For 9 crystals of space group R-3m we compute the net spin moments per atom with PBE+U in GPAW 26.7.0. The table gives the values. We take the crystal structures as relaxed with PBEsol and do not relax them again. Unlike the other columns, the mean atomic mass results from the formula alone.

| crystal | mean atomic mass (u) | net moment per atom (μB) |
|---|---|---|
| TlCuF4 | 57.32 | 0.108 |
| Cs2NaCoF6 | 46.17 | 0.400 |
| Ni3Ag2SbO8 | 45.83 | 0.214 |
| Cs2LiCoF6 | 44.57 | 0.400 |
| CoO | 37.47 | 0.000 |
| NiO | 37.35 | 0.000 |
| FeO | 35.92 | 0.000 |
| Li4NbCo3O8 | 26.59 | 0.625 |
| Li2VMn3O8 | 25.54 | 0.857 |

For the 3 crystals that contain lithium, the mean net spin moment per atom is 0.627 μB, compared with 0.120 μB for the rest. For these crystals, knowing the net spin moment per atom tells us little about the mean atomic mass.